Calculated formation energy, minimum direct gap, effective electron mass and volume per atom for crystals of three elements

For 8 crystals of three elements, formation energy, minimum direct gap, effective electron mass and volume per atom were calculated with PBEsol using VASP 6.6.1. The results are listed below.

| crystal | formation energy (eV/atom) | minimum direct gap (eV) | electron mass (mₑ) | volume per atom (Å³) |
|---|---|---|---|---|
| Mg5Te4S (R3m) | -0.9007 | 1.792 | 0.225 | 31.01 |
| SnC5N8 (I-4) | 0.4575 | 1.242 | 1.214 | 8.73 |
| AlPO4 (P3_121) | -2.7262 | 5.737 | 0.511 | 13.20 |
| Cd4Te3Se (P-4m2) | -0.4125 | 0.516 | 0.049 | 32.65 |
| BaGe2O5 (P-1) | -2.1204 | 2.364 | 0.318 | 12.37 |
| Y3InN4 (I4/mmm) | -1.3617 | 0.809 | 0.273 | 13.95 |
| Li4HN (I4_1/a) | -0.4379 | 2.299 | 0.467 | 9.47 |
| Sn2Bi2O7 (Fd-3m) | -1.5886 | 2.907 | 0.381 | 13.64 |

The table shows a tendency for formation energy to be lower where minimum direct gap is larger. An exception: Li4HN has a minimum direct gap of 2.299 eV against 0.809 eV for Y3InN4, so the larger value, but a formation energy of -0.4379 eV/atom against -1.3617 eV/atom, which is higher.